**Effective hole mass and band gap calculated for crystals that contain magnesium**

For 13 crystals that contain magnesium, the effective hole mass and band gap were calculated with LDA using CP2K and are given below. Structural relaxation was done separately, with PBEsol, before these calculations.

| crystal | structure | hole mass (mₑ) | band gap (eV) |
|---|---|---|---|
| Mg5Zn3Cd2Te10 | Pm | 0.3 | 1.2 |
| Mg2Hg3Te5 | Imm2 | 0.1 | 0.3 |
| Mg4Zn3O7 | R-3m | 1.2 | 2.6 |
| MgCdGeSnO6 | R3 | 2.2 | 1.9 |
| Mg2ZnHgS4 | Cm | 0.8 | 1.1 |
| MgZnPbS3 | P3m1 | 0.4 | 0.5 |
| MgZnCdO3 | Cm | 0.5 | 0.7 |
| MgCdSn2O6 | R3 | 2.1 | 1.6 |
| MgGe2PbN4 | Cm | 1.0 | 1.0 |
| MgZn3Cd2O6 | Cm | 0.3 | 0.4 |
| MgGeO3 | R-3 | 1.9 | 3.8 |
| MgZnHgTe3 | Imm2 | 0.2 | 0.7 |
| Mg2Zn3PbTe6 | P3m1 | 0.5 | 0.9 |

In general, the band gap is larger where the effective hole mass is larger. MgZnCdO3 does not follow this tendency: its effective hole mass is larger than that of Mg5Zn3Cd2Te10 (0.5 mₑ compared with 0.3 mₑ), yet its band gap is smaller (0.7 eV compared with 1.2 eV). The mean band gap is 2.2 eV for the 3 crystals that contain germanium and 1.0 eV for all others. In this set, Mg2Hg3Te5 has the smallest band gap, 0.3 eV, and MgGeO3 the largest, 3.8 eV.